# Crystals of space group P4/mmm that contain selenium, calculated formation energy, lattice parameter c, density and mean nearest-neighbour distance

For 6 crystals of space group P4/mmm that contain selenium, the formation energy, lattice parameter c, density and mean nearest-neighbour distance were calculated with PBE+D3(BJ). The calculations were run in GPAW 26.7.0, and the results are collected in the table.

| crystal | formation energy (eV/atom) | c (Å) | density (g/cm³) | mean nearest-neighbour distance (Å) |
|---|---|---|---|---|
| Na4SrSe2F2 | -1.7633 | 12.72 | 2.59 | 2.510 |
| AuSe3 | 0.0812 | 11.12 | 8.36 | 2.599 |
| SbSe3 | 0.1047 | 11.34 | 6.30 | 2.826 |
| AgSe3 | 0.1200 | 11.14 | 6.67 | 2.609 |
| CuSe3 | 0.1264 | 11.25 | 5.97 | 2.416 |
| BiSe3 | 0.1733 | 11.32 | 7.31 | 2.749 |

When the crystals are compared by density, those with the higher values are mostly found to have a smaller lattice parameter c. This does not hold for every pair. SbSe3 has a higher density than CuSe3 (6.30 g/cm³ against 5.97 g/cm³), but a larger lattice parameter c (11.34 Å against 11.25 Å).